This table summarises the distance to the site's neighbours and change in volume per atom of 10 point defects in crystals that contain germanium. The values are not measured but were calculated with GFN1-xTB in tblite.

| crystal | crystal structure | defect | mean distance to neighbours (Å) | change in volume (%) |
|---|---|---|---|---|
| Si5Ge7 | P3m1 | Al-doped, cell of 36 atoms | 2.5037 | 0.55 |
| Si3Ge4Sn | Cm | 8.33% Ga | 2.5367 | 0.67 |
| Si5Ge2Sn3 | R3m | 6.67% P | 2.4303 | -2.39 |
| Si5Ge3 | P3m1 | Ga-doped, cell of 32 atoms | 2.5156 | 0.62 |
| Si5Ge2 | Imma | 25% C | 2.1715 | -7.48 |
| GeSn | zinc blende | Sb-doped, cell of 32 atoms | 2.6360 | 0.49 |
| Si2Ge | P-3m1 | As-doped, cell of 24 atoms | 2.5051 | -0.91 |
| SiGe4Sn | P2_1 | As-doped, cell of 36 atoms | 2.5831 | -0.66 |
| Si2GeSn | Pmm2 | 25% B, +1.5% biaxial strain in the (001) plane | 2.1701 | -6.90 |
| SiGeSn2 | P3m1 | 25% Bi | 2.8553 | 2.17 |

In general, the change in volume per atom increases with the distance to the site's neighbours, although the correspondence is not strict. One departure concerns Sb-doped GeSn and Si3Ge4Sn with 8.33% Ga. With a distance to the site's neighbours of 2.6360 Å, Sb-doped GeSn exceeds Si3Ge4Sn with 8.33% Ga (2.5367 Å), while its change in volume per atom, at 0.49 %, is smaller than that of Si3Ge4Sn with 8.33% Ga, at 0.67 %. The comparison of As-doped SiGe4Sn with Al-doped Si5Ge7 likewise departs from the trend. Here As-doped SiGe4Sn exhibits the larger distance to the site's neighbours (2.5831 Å versus 2.5037 Å), yet its change in volume per atom of -0.66 % is smaller than the 0.55 % found for Al-doped Si5Ge7. Of the crystals listed, SiGeSn2 with 25% Bi has the largest change in volume per atom, at 2.17 %, and Si5Ge2 with 25% C the smallest change in volume per atom, at -7.48 %.